Table of computed volume per atom and density for crystals of space group P3m1

We compute the volume per atom and density of 11 crystals of space group P3m1 with SevenNet-l3i5+D3(BJ), using SevenNet 0.13.0, and collect the results in the table below. Unlike the other columns, the mean atomic mass is not a calculated result. It follows from the formula alone.

```
crystal    volume per atom (Å³)  mean atomic mass (u)  density (g/cm³)
Sn2SeS3                  23.852                    69             4.79
Ga2SeS                   23.005                    63             4.52
Si5GeC6                  10.567                    24             3.73
In4TeSeS2                29.452                    91             5.14
In3SbAs2                 30.747                   103             5.55
Al4TeSeS2                24.788                    47             3.17
ZrSnSe3S                 24.681                    80             5.37
Mg2SeS                   24.034                    40             2.76
ScBiO3                   13.322                    60             7.53
Ga4TeSeS2                24.819                    69             4.60
BeCdHgTe3                30.498                   117             6.40
```

The volume per atom ranges from 10.567 Å³ for Si5GeC6 to 30.747 Å³ for In3SbAs2. The mean atomic mass and the volume per atom follow a common trend: where the mean atomic mass is higher, the volume per atom is usually larger too.

The trend does not hold for Sn2SeS3 and Al4TeSeS2. Although the mean atomic mass of Sn2SeS3 is higher (69 u against 47 u), its volume per atom is smaller (23.852 Å³ against 24.788 Å³). The series Al4TeSeS2 24.788 Å³, Ga4TeSeS2 24.819 Å³, In4TeSeS2 29.452 Å³ differs in one element only, taken down a group, and shows a volume per atom that rises throughout.